Calculations with r2SCAN in VASP yield the Fermi velocity and density of states near the Fermi level of 12 crystals of space group P4/mmm, which the table collects. The structures entering these calculations are those obtained earlier by relaxation with PBEsol. Unlike the other columns, the mean atomic mass is taken from the formula, not from the calculations.

<table>
<tr><th>crystal</th><th>mean Fermi velocity (×10⁵ m/s)</th><th>DOS within 0.2 eV of the Fermi level (states/eV per atom)</th><th>mean atomic mass (u)</th></tr>
<tr><td>Al2CoAg</td><td>8.942</td><td>0.2</td><td>55.2</td></tr>
<tr><td>FeCo2Ni</td><td>4.101</td><td>0.7</td><td>58.1</td></tr>
<tr><td>TaVC2</td><td>5.437</td><td>0.5</td><td>64.0</td></tr>
<tr><td>NiAg2Rh</td><td>3.417</td><td>1.0</td><td>94.3</td></tr>
<tr><td>GaSb</td><td>11.535</td><td>0.4</td><td>95.7</td></tr>
<tr><td>AlCuIr2</td><td>3.190</td><td>0.9</td><td>118.7</td></tr>
<tr><td>FePt</td><td>5.830</td><td>0.6</td><td>125.5</td></tr>
<tr><td>LiInPt2</td><td>8.595</td><td>0.3</td><td>128.0</td></tr>
<tr><td>InCuPt2</td><td>6.768</td><td>0.3</td><td>142.1</td></tr>
<tr><td>NbIr</td><td>6.646</td><td>0.7</td><td>142.6</td></tr>
<tr><td>IrRu</td><td>7.207</td><td>0.9</td><td>146.6</td></tr>
<tr><td>MgPbBi2</td><td>9.572</td><td>0.5</td><td>162.4</td></tr>
</table>

The density of states near the Fermi level and the Fermi velocity mostly move in opposite directions: crystals with a higher density of states near the Fermi level usually show a lower Fermi velocity. IrRu and TaVC2 go against this tendency: IrRu has the higher density of states near the Fermi level of the two (0.9 states/eV per atom against 0.5 states/eV per atom), yet its Fermi velocity, 7.207 ×10⁵ m/s, is higher than that of TaVC2, 5.437 ×10⁵ m/s. Likewise, MgPbBi2 has the higher density of states near the Fermi level when compared with InCuPt2 (0.5 states/eV per atom against 0.3 states/eV per atom), but the Fermi velocity of MgPbBi2, 9.572 ×10⁵ m/s, is higher than that of InCuPt2, 6.768 ×10⁵ m/s. With 11.535 ×10⁵ m/s, GaSb has the highest Fermi velocity of all, while the Fermi velocity of AlCuIr2, 3.190 ×10⁵ m/s, is the lowest in the table.